For 12 films with (010) faces that contain sulfur, the minimum direct gap and electron affinity were calculated with PBE using CP2K 2026.2, and the results are given below. The crystal structures had been relaxed with PBEsol before these calculations.

```
crystal         crystal structure    film  minimum direct gap (eV)  electron affinity (eV)
KHS(010)                   P2_1/m  12.2 Å                    3.133                    1.73
Cd4Te2SeS(010)                 Cm   4.4 Å                    2.116                    3.48
Ge3Te2S(010)                   Cm   4.0 Å                    0.931                    3.82
Ag2GeS3(010)               Cmc2_1   3.5 Å                    1.533                    3.88
CuAgS(010)                   Pnma   7.9 Å                    1.586                    4.03
Ge4TeSeS2(010)                 Cm   5.9 Å                    0.878                    4.26
ZrHfS4(010)                P2_1/m   7.5 Å                    1.314                    4.39
Hg2SeS(010)                    Cm  10.6 Å                    0.742                    4.67
PdS2(010)                    Pbca   5.6 Å                    0.809                    4.85
ZrTiS4(010)                P2_1/m   3.7 Å                    1.476                    5.04
GaBSO2(010)                  Ima2  13.5 Å                    1.203                    5.05
AlAuS3(010)                    Cc  11.3 Å                    0.729                    5.43
```

Of all entries, the minimum direct gap of KHS(010) was largest (3.133 eV), and that of AlAuS3(010) was smallest (0.729 eV). Electron affinity and minimum direct gap tended to move in opposite directions: where the electron affinity was larger, the minimum direct gap was mostly smaller. Against this tendency, the minimum direct gap of ZrTiS4(010) (1.476 eV) was larger than that of Ge4TeSeS2(010) (0.878 eV), even though its electron affinity was larger (5.04 eV against 4.26 eV).